# Calculated values of band gap, Poisson's ratio, elastic constant C33 and entropy at 298 K for crystals of space group I-4

This table collects our PBEsol results for the band gap, Poisson's ratio, elastic constant C33 and entropy at 298 K of 12 crystals of space group I-4. We run all calculations in Quantum ESPRESSO.

```
crystal   band gap (eV)  Poisson's ratio  C33 (GPa)  entropy at 298 K (J/(K·mol of atoms))
CdSO4               3.6           0.3664       13.3                                   24.8
In2CdSe4            0.8           0.2775       43.9                                   41.7
Ga2CdSe4            1.3           0.2688       54.7                                   38.0
Al2HgTe4            1.0           0.2592       46.3                                   41.9
Al2CdTe4            1.6           0.2591       45.7                                   40.6
ZnAl2Se4            2.2           0.2489       65.4                                   33.0
AlPSe4              1.1           0.2347       35.5                                   34.6
BPSe4               0.9           0.2255       51.2                                   30.6
BAsO4               4.4           0.1886      106.2                                   13.5
BNO4                6.5           0.1815      241.1                                    8.3
BPO4                7.3           0.1105      160.1                                   10.7
AlPO4               5.8           0.1040       60.2                                   16.2
```

Crystals with a higher Poisson's ratio mostly have a lower elastic constant C33. The tendency does not hold for Ga2CdSe4 and AlPSe4. Although Ga2CdSe4 has the higher Poisson's ratio of the two, 0.2688 against 0.2347, its elastic constant C33 of 54.7 GPa is higher than the 35.5 GPa of AlPSe4. Likewise, ZnAl2Se4 shows the higher Poisson's ratio (0.2489, compared with 0.2255 for BPSe4), while its elastic constant C33 is higher: 65.4 GPa against 51.2 GPa for BPSe4. Among the crystals that contain cadmium, 4 in all, the mean Poisson's ratio is 0.2929. For the rest it is 0.1941. Down one group, the Poisson's ratio follows no single direction: BNO4 0.1815, BPO4 0.1105, BAsO4 0.1886.